## Calculated mean nearest-neighbour distance, surface energy, work function and density of states near the Fermi level of films that contain carbon

The mean nearest-neighbour distance, surface energy, work function and density of states near the Fermi level of 10 films that contain carbon were calculated with PBE in the unnamed plane-wave code and are listed below.

```json
[
  {"crystal": "Nb4V2C3(110)", "crystal structure": "C2/m", "film": "9.0 Å", "mean nearest-neighbour distance (Å)": 2.0750, "surface energy (J/m²)": 2.991, "work function (eV)": 3.182, "DOS within 0.2 eV of the Fermi level (states/eV per atom)": 0.72},
  {"crystal": "Hf3NbC4(11-20)", "crystal structure": "R-3m", "film": "4.9 Å", "mean nearest-neighbour distance (Å)": 2.2245, "surface energy (J/m²)": 3.536, "work function (eV)": 3.703, "DOS within 0.2 eV of the Fermi level (states/eV per atom)": 0.44},
  {"crystal": "HfNb2VC4(11-20)", "crystal structure": "R3m", "film": "7.9 Å", "mean nearest-neighbour distance (Å)": 2.0993, "surface energy (J/m²)": 3.029, "work function (eV)": 3.713, "DOS within 0.2 eV of the Fermi level (states/eV per atom)": 0.42},
  {"crystal": "HfTaC2(11-20)", "crystal structure": "R-3m", "film": "4.8 Å", "mean nearest-neighbour distance (Å)": 2.1917, "surface energy (J/m²)": 3.581, "work function (eV)": 3.852, "DOS within 0.2 eV of the Fermi level (states/eV per atom)": 0.50},
  {"crystal": "Nb2CN(100)", "crystal structure": "Imm2", "film": "6.0 Å", "mean nearest-neighbour distance (Å)": 2.1149, "surface energy (J/m²)": 2.642, "work function (eV)": 3.942, "DOS within 0.2 eV of the Fermi level (states/eV per atom)": 0.64},
  {"crystal": "HfNbAlC(10-10)", "crystal structure": "P-3m1", "film": "8.3 Å", "mean nearest-neighbour distance (Å)": 2.3349, "surface energy (J/m²)": 2.528, "work function (eV)": 3.970, "DOS within 0.2 eV of the Fermi level (states/eV per atom)": 0.62},
  {"crystal": "TiTaC2(11-20)", "crystal structure": "R-3m", "film": "4.7 Å", "mean nearest-neighbour distance (Å)": 2.1439, "surface energy (J/m²)": 3.645, "work function (eV)": 3.983, "DOS within 0.2 eV of the Fermi level (states/eV per atom)": 0.52},
  {"crystal": "Sc2CN(110)", "crystal structure": "P4/mmm", "film": "9.2 Å", "mean nearest-neighbour distance (Å)": 2.2475, "surface energy (J/m²)": 1.215, "work function (eV)": 4.119, "DOS within 0.2 eV of the Fermi level (states/eV per atom)": 0.51},
  {"crystal": "Ta6CN5(010)", "crystal structure": "Amm2", "film": "4.6 Å", "mean nearest-neighbour distance (Å)": 2.0180, "surface energy (J/m²)": 3.232, "work function (eV)": 4.428, "DOS within 0.2 eV of the Fermi level (states/eV per atom)": 1.03},
  {"crystal": "MoSiC2(11-20)", "crystal structure": "P3m1", "film": "9.4 Å", "mean nearest-neighbour distance (Å)": 1.9012, "surface energy (J/m²)": 1.892, "work function (eV)": 4.511, "DOS within 0.2 eV of the Fermi level (states/eV per atom)": 0.40}
]
```

The mean nearest-neighbour distance is largest for HfNbAlC(10-10) (2.3349 Å) and smallest for MoSiC2(11-20) (1.9012 Å). No clear link between work function and mean nearest-neighbour distance is visible here.